### Maximum atomic spin moment and density in a set of crystals that contain oxygen

Here we look at 14 crystals that contain oxygen. Their maximum atomic spin moment and density were calculated with PBEsol, using the unnamed code, and are given in the table.

```
crystal             max. spin moment of an atom (μB)  density (g/cm³)
NiCuO4 (Imma)                                   0.26              4.9
TiTaO4 (Pnc2)                                   0.49              7.4
Mg2ZnCuO4 (Pm)                                  0.55              4.1
VCuAsO6 (Cc)                                    0.62              4.1
MgCoPb2O4 (P4/mmm)                              0.63              8.2
Y2NiO4 (I4/mmm)                                 1.14              6.2
Ba2LaRuO6 (P-1)                                 1.67              6.6
Sr2MnSiO6 (P-3m1)                               2.35              5.0
La2MnCoO6 (R-3)                                 2.62              7.2
Mn2FeCuO6 (R3)                                  3.33              5.7
TiVMnFeO6 (R3)                                  3.64              5.1
Mg2MnZnO4 (P4mm)                                3.89              4.9
MnSO4 (Cmcm)                                    4.08              3.5
PrSmO3 (P3m1)                                   5.10              7.9
```

Of all the crystals in the table, PrSmO3 has the largest maximum atomic spin moment (5.10 μB) and NiCuO4 the smallest (0.26 μB). For these crystals, the maximum atomic spin moment does not follow the density in any obvious way. The 6 crystals that contain manganese have a mean maximum atomic spin moment of 3.32 μB, compared with 1.31 μB for the others.